This table gives the formation energies of 7 crystals of space group P4/mmm that contain sulfur, as obtained from PBE calculations carried out in Quantum ESPRESSO. No calculation is needed for the mean atomic mass, which follows from the formula.

| crystal | formation energy (eV/atom) | mean atomic mass (u) |
|---|---|---|
| BaNa4S2Cl2 | -1.4820 | 40 |
| BaNa4S2Br2 | -1.4321 | 50 |
| LaYNi2S6 | -0.9360 | 54 |
| BaNa4S2I2 | -1.3330 | 61 |
| GeSnTeS | -0.0932 | 88 |
| Sn6TeSe2S3 | -0.3629 | 91 |
| Pb6TeSe2S3 | -0.5170 | 135 |

The formation energy is highest for GeSnTeS (-0.0932 eV/atom) and lowest for BaNa4S2Cl2 (-1.4820 eV/atom). In most cases, a higher mean atomic mass goes together with a higher formation energy. A comparison of Pb6TeSe2S3 with GeSnTeS runs against this tendency: Pb6TeSe2S3 has a higher mean atomic mass (135 u against 88 u), and yet its formation energy, -0.5170 eV/atom, is lower than the -0.0932 eV/atom of GeSnTeS.